Results for point defects in crystals that contain antimony: maximum shift of a host atom, density of states near the Fermi level and defect formation energy

The maximum shift of a host atom, density of states near the Fermi level and defect formation energy in the following table are calculated values. They were obtained with PBEsol in the unnamed plane-wave code for 10 point defects in crystals that contain antimony.

```
crystal	crystal structure	defect	max. shift of a host atom (Å)	DOS within 0.4 eV of the Fermi level (states/eV per atom)	defect formation energy (eV)
Ga4Sb3As	P-43m	Sb interstitial, cell of 33 atoms	2.2	0.1	2.9
GeSb2Te4	R-3m	Te interstitial, cell of 29 atoms	1.0	0.5	1.9
Ga2InB2Sb5	R3m	Cu interstitial, cell of 31 atoms	0.6	0.2	1.2
GaBSb2	R3m	Sb-on-B antisite, cell of 28 atoms	0.6	0.1	0.1
In7Sb2As5	Immm	In vacancy (site 2 of 4), cell of 27 atoms	0.2	0.6	1.8
Y8SbAs3Te4	R-3m	Sb-on-Y antisite (next to 3 As and 3 Te), cell of 32 atoms	0.2	0.4	3.6
Zr6ZnSb2	P-62m	Zr vacancy (11-fold site), cell of 26 atoms	0.2	0.9	3.2
MnCuSb	I-4m2	Cu-on-Sb antisite, cell of 24 atoms	0.1	0.4	1.4
ZnFe2HgSb4	P-3m1	Zn-on-Hg antisite, cell of 48 atoms	0.1	0.8	-0.1
Ti5AlSb2	I4/mcm	Ti-on-Al antisite, cell of 32 atoms	0.0	1.1	1.8
```

If you compare the density of states near the Fermi level and the maximum shift of a host atom column, you will see that a higher density of states near the Fermi level mostly goes with a smaller maximum shift of a host atom. One exception is the In vacancy in In7Sb2As5, whose density of states near the Fermi level of 0.6 states/eV per atom is higher than the 0.4 states/eV per atom of the Cu-on-Sb antisite in MnCuSb, whilst its maximum shift of a host atom, 0.2 Å, is larger than 0.1 Å. On average, the density of states near the Fermi level is 0.1 states/eV per atom for the 3 crystals that contain gallium. For the remaining crystals it is 0.7 states/eV per atom.

All defects here carry no charge. Their energies refer to atoms exchanged with the pure elements.